## Maximum atomic spin moment and maximum gap near the Fermi level for point defects in crystals that contain tellurium

For 6 point defects in crystals that contain tellurium I ran r2SCAN calculations in GPAW 26.7.0. The table shows the resulting maximum atomic spin moment and maximum gap near the Fermi level. The structures were relaxed beforehand with PBEsol, not with the method used for these values.

```
crystal     crystal structure                                              defect  max. spin moment of an atom (μB)  max. gap near the Fermi level (eV)
MnBi2Te4                    –  Te vacancy (next to 3 Bi), sheet, cell of 27 atoms                             4.229                                 0.3
BaSrMgTeO6              F-43m                                             16.7% N                             0.302                                 0.5
GaTe                        –          Ga-on-Te antisite, sheet, cell of 36 atoms                             0.118                                 1.0
Al7Te10                   R32                          Si-doped, cell of 34 atoms                             0.172                                 1.0
V2NiTe2O10                P-1  O vacancy (next to 1 Te and 2 V), cell of 29 atoms                             1.646                                 1.2
Sr2NiTeO6                I4/m                          Lu-doped, cell of 30 atoms                             1.575                                 1.3
```

The maximum gap near the Fermi level ranges from 0.3 eV for the Te vacancy in MnBi2Te4 up to 1.3 eV for Lu-doped Sr2NiTeO6. As far as I can tell, the maximum gap near the Fermi level doesn't follow the maximum atomic spin moment here, in either direction.